The elastic constant C33, longitudinal speed of sound and elastic constant C11 of 7 crystals that contain germanium, calculated at the PET-MAD-S 1.6 level with UPET, are listed in the table.

```
crystal,C33 (GPa),longitudinal speed of sound (km/s),C11 (GPa)
ZnCu2GeSe4 (I-4),83,4.2,84.1
CuGeAsSe (R3m),131,4.4,110.3
ZnGeSe2 (R-3m),115,4.4,117.1
Ge3SeS2 (P-3m1),87,4.7,102.8
Ge9Sn (R3m),115,4.3,102.6
Si6Ge7Sn (R3m),149,5.6,135.1
VRuGe (P-6m2),368,5.4,341.9
```

A broad positive correlation between elastic constant C11 and elastic constant C33 is observed, with a higher elastic constant C11 mostly going together with a higher elastic constant C33. An exception is provided by ZnGeSe2 and CuGeAsSe: ZnGeSe2 has the higher elastic constant C11 (117.1 GPa against 110.3 GPa), yet its elastic constant C33 is lower (115 GPa against 131 GPa). The elastic constants C11 range from 84.1 GPa for ZnCu2GeSe4 to 341.9 GPa for VRuGe. A mean elastic constant C11 of 103.6 GPa is found for the 4 crystals that contain selenium, and of 193.2 GPa for the others.